The table lists the net spin moment per atom and density of 9 crystals of space group R3m that contain oxygen, calculated with PBEsol in Quantum ESPRESSO 7.5.

| crystal | net moment per atom (μB) | density (g/cm³) |
|---|---|---|
| LiFeNi3AgO8 | 0.01 | 5.7 |
| Ba3Mn2RhO9 | 0.06 | 6.6 |
| Ba3Mn2IrO9 | 0.07 | 7.3 |
| Ba3Mn2RuO9 | 0.13 | 6.6 |
| Ti2O3 | 0.14 | 4.4 |
| Li2Mn3CoO8 | 0.43 | 4.6 |
| TiZnNi3SiO8 | 0.43 | 5.4 |
| AlFeAs2O6 | 0.50 | 4.5 |
| LiMg2Mn3O8 | 0.57 | 4.2 |

On the whole, the density is lower where the net spin moment per atom is larger. Compare Ba3Mn2IrO9 and LiFeNi3AgO8: the net spin moment per atom of Ba3Mn2IrO9 is larger (0.07 μB against 0.01 μB), but its density is higher (7.3 g/cm³ against 5.7 g/cm³). Crystals that contain barium (3 in the table) average 6.8 g/cm³ in density, the rest 4.8 g/cm³. Of all entries, Ba3Mn2IrO9 has the highest density (7.3 g/cm³) and LiMg2Mn3O8 the lowest density (4.2 g/cm³).